Values of density and mean nearest-neighbour distance in a set of crystals of space group P4/mmm

For 11 crystals of space group P4/mmm, the density and mean nearest-neighbour distance were calculated with PET-MAD-S 1.6 using UPET, and the results are collected below. Unlike the calculated columns, the mean atomic mass comes from the formula.

| crystal | density (g/cm³) | mean nearest-neighbour distance (Å) | mean atomic mass (u) |
|---|---|---|---|
| TiIr2W | 17.07 | 2.73 | 154 |
| HfWCN | 14.64 | 2.21 | 97 |
| TaVRu2 | 12.31 | 2.62 | 109 |
| NbRuN2 | 8.98 | 2.14 | 55 |
| Ti3Cu2W | 8.47 | 2.67 | 76 |
| Ba2SnPbO6 | 7.72 | 2.25 | 70 |
| ZrHfSi2 | 7.07 | 2.67 | 81 |
| LiGaTe2 | 5.48 | 3.09 | 83 |
| LaPbB12 | 5.41 | 1.89 | 34 |
| VAl | 4.59 | 2.64 | 39 |
| NaAgCl2 | 3.84 | 2.79 | 50 |

The highest density in the table belongs to TiIr2W (17.07 g/cm³), the lowest density to NaAgCl2 (3.84 g/cm³). Crystals with a higher mean atomic mass tend to have a higher density as well. The trend does not hold for LiGaTe2 and NbRuN2, among others: LiGaTe2 has the higher mean atomic mass of the two (83 u against 55 u) but a lower density (5.48 g/cm³ against 8.98 g/cm³). The atoms in LiGaTe2 take up more room than those in NbRuN2, at 25.1 Å³ per atom against 10.3 Å³. That is why LiGaTe2 is the less dense crystal despite its heavier atoms. The comparison of NaAgCl2 with LaPbB12 also runs against the tendency. NaAgCl2 has a higher mean atomic mass, 50 u compared with 34 u, while its density, 3.84 g/cm³, is lower than that of LaPbB12, 5.41 g/cm³. NaAgCl2 is less dense than LaPbB12 even though its atoms are heavier. The reason is that they take up more room, with a volume per atom of 21.8 Å³ against 10.4 Å³.